Using VASP with PBE, I obtained density of states near the Fermi level, net spin moment per atom and degree of spin polarisation near the Fermi level for 10 crystals of three elements. These are listed in the table. Before these calculations, I had relaxed the crystal structures with LDA. The column with the mean atomic mass comes from the formulas, not from the calculations.

\begin{tabular}{lrrrr}
\hline
crystal & DOS within 0.2 eV of the Fermi level (states/eV per atom) & net moment per atom (μB) & degree of spin polarisation (\%) & mean atomic mass (u) \\
\hline
Ba2FeI6 (Fm-3m) & 0.8 & 0.444 & 85.7 & 121 \\
CoIrRu (P3m1) & 1.2 & 0.446 & 7.0 & 117 \\
TaMnGe4 (C2/m) & 0.4 & 0.164 & 5.9 & 88 \\
Mn2FePd3 (Cmmm) & 1.0 & 1.776 & 8.7 & 81 \\
GaInCo4 (P-6m2) & 1.7 & 0.618 & 64.3 & 70 \\
Mn2CoPd (Pmmm) & 1.5 & 1.535 & 4.3 & 69 \\
Mn2CoRu (Pmmm) & 1.6 & 1.317 & 15.8 & 67 \\
Mn2FeNi3 (Cmmm) & 1.2 & 0.806 & 8.3 & 57 \\
Zn3CuO4 (C2/m) & 0.1 & 0.124 & 2.1 & 40 \\
Ti3V3C4 (P3m1) & 0.5 & 0.188 & 15.0 & 34 \\
\hline
\end{tabular}

Of all the crystals, Mn2FePd3 has the largest net spin moment per atom, at 1.776 μB, and Zn3CuO4 has the smallest, at 0.124 μB. In most cases I see a larger net spin moment per atom go along with a higher density of states near the Fermi level. This does not hold for GaInCo4 and Mn2FePd3. Although GaInCo4 has the higher density of states near the Fermi level (1.7 states/eV per atom against 1.0 states/eV per atom), its net spin moment per atom of 0.618 μB is smaller than that of Mn2FePd3, 1.776 μB. Among the entries, 5 crystals contain manganese. Their mean net spin moment per atom comes to 1.120 μB, while the remaining crystals give 0.364 μB.